Below are 8 crystals of space group P3m1. Their density, net spin moment per atom and volume per atom come from PBE calculations carried out in GPAW. The mean atomic mass needs no calculation beyond the formula itself.

<table>
<tr><th>crystal</th><th>mean atomic mass (u)</th><th>density (g/cm³)</th><th>net moment per atom (μB)</th><th>volume per atom (Å³)</th></tr>
<tr><td>Ti2TaCo8W</td><td>77.67</td><td>10.4</td><td>0.35</td><td>12.35</td></tr>
<tr><td>Ti2TaCo8Mo</td><td>70.34</td><td>9.4</td><td>0.41</td><td>12.37</td></tr>
<tr><td>Ti2TaNbCo8</td><td>70.09</td><td>9.3</td><td>0.32</td><td>12.51</td></tr>
<tr><td>Ta2NbCo8Mo</td><td>85.19</td><td>11.2</td><td>0.47</td><td>12.62</td></tr>
<tr><td>Fe2NiPt</td><td>91.37</td><td>11.7</td><td>1.61</td><td>13.01</td></tr>
<tr><td>AlCoAg</td><td>64.59</td><td>7.4</td><td>0.38</td><td>14.55</td></tr>
<tr><td>TiSi2GeSn2C2</td><td>54.76</td><td>4.8</td><td>0.29</td><td>18.86</td></tr>
<tr><td>Mn3CdSe4</td><td>74.14</td><td>4.6</td><td>1.88</td><td>26.88</td></tr>
</table>

Comparing any two crystals, the one with the higher density usually has the higher mean atomic mass too. Ti2TaNbCo8 and Mn3CdSe4 go against this tendency: Ti2TaNbCo8 has the higher density (9.3 g/cm³ against 4.6 g/cm³), yet its mean atomic mass, 70.09 u, is lower than that of Mn3CdSe4, 74.14 u.

Although the atoms of Mn3CdSe4 are heavier, it is the less dense of the two. Its atoms take up more room: the volume per atom is 26.88 Å³, against 12.51 Å³ for Ti2TaNbCo8. Density is mean atomic mass over volume per atom, so the volume difference outweighs the mass difference. The density ranges from 4.6 g/cm³ for Mn3CdSe4 to 11.7 g/cm³ for Fe2NiPt.